The table below lists the longitudinal speed of sound, elastic constant C13, volume per atom and shear modulus of 7 crystals of four elements, all calculated with PBE in the unnamed code.

| crystal | longitudinal speed of sound (km/s) | C13 (GPa) | volume per atom (Å³) | shear modulus (GPa) |
|---|---|---|---|---|
| Nb2CrWN2 (P4mm) | 7.026 | 155.51 | 11.906 | 166.84 |
| CaTiTeO2 (P3m1) | 5.021 | 61.28 | 16.759 | 29.55 |
| ScGaAu2S4 (P-3m1) | 3.937 | 51.26 | 22.012 | 20.76 |
| Zn2Hg2SeS3 (P3m1) | 3.651 | 36.83 | 24.203 | 20.22 |
| CdPb2Te2Se (P-3m1) | 2.966 | 33.24 | 31.273 | 17.35 |
| Ga4SbAsP2 (R3m) | 4.845 | 28.23 | 23.756 | 37.03 |
| Ga7Sb3AsP3 (R3) | 4.742 | 26.46 | 24.785 | 38.54 |

In general, the longitudinal speed of sound is lower where the volume per atom is larger, with some exceptions. Not every pair follows this rule. With 23.756 Å³ against 22.012 Å³, Ga4SbAsP2 has a larger volume per atom than ScGaAu2S4, but its longitudinal speed of sound is higher: 4.845 km/s compared with 3.937 km/s. In this set, CdPb2Te2Se stands at the top in volume per atom, with 31.273 Å³, and Nb2CrWN2 at the bottom, with 11.906 Å³.

With PBE, calculated volumes are usually a little larger than measured ones. The densities are correspondingly slightly too low.